## Films with (0001) faces: calculated net spin moment per atom and density of states near the Fermi level

For 12 films with (0001) faces, the net spin moment per atom and density of states near the Fermi level were calculated with PBE. The program used was FLEUR. The table below shows the results. Before these calculations, the structures had been relaxed with PBEsol, which is a different method.

```
crystal,crystal structure,film,net moment per atom (μB),DOS within 0.2 eV of the Fermi level (states/eV per atom)
Pr2O3(0001),P-3m1,5.9 Å,0.800,1.86
Co3Ru(0001),P6_3/mmc,8.0 Å,0.993,1.82
CoRu(0001),–,"9 Å, Co at the surface",0.787,1.32
Zr3Ti2(0001),–,"13 Å, Ti at the surface",0.328,1.32
FeCoIr(0001),–,"12 Å, Ir at the surface",1.242,1.30
Fe3Ru2(0001),–,"10 Å, Ru at the surface",0.000,1.24
FeCo2(0001),P-3m1,6.1 Å,1.922,1.16
Mn3Sn(0001),–,"8 Å, Mn at the surface",1.615,1.06
Mn3Fe3Sn2(0001),–,"8 Å, Fe at the surface",1.364,0.92
FeCoPd(0001),–,"12 Å, Pd at the surface",1.510,0.85
GaFe3(0001),P6_3/mmc,8.2 Å,1.727,0.82
Co(0001),hcp,7.9 Å,1.669,0.77
```

The table shows a tendency for the density of states near the Fermi level to decrease as the net spin moment per atom increases. Some crystals do not fit this tendency. The tendency does not hold for Co3Ru(0001) and Fe3Ru2(0001). For Co3Ru(0001), the net spin moment per atom is 0.993 μB and the density of states near the Fermi level is 1.82 states/eV per atom. For Fe3Ru2(0001), they are 0.000 μB and 1.24 states/eV per atom. So Co3Ru(0001) has the larger net spin moment per atom but the higher density of states near the Fermi level.

The net spin moment per atom is largest for FeCo2(0001), at 1.922 μB, and smallest for Fe3Ru2(0001), at 0.000 μB. Split the table in two groups. The 3 crystals that contain ruthenium have a mean net spin moment per atom of 0.593 μB, and all others have a mean of 1.353 μB. Compare Pr2O3(0001) and CoRu(0001). Their net spin moments per atom are close, 0.800 μB against 0.787 μB. Their densities of states near the Fermi level are not: 1.86 states/eV per atom against 1.32 states/eV per atom.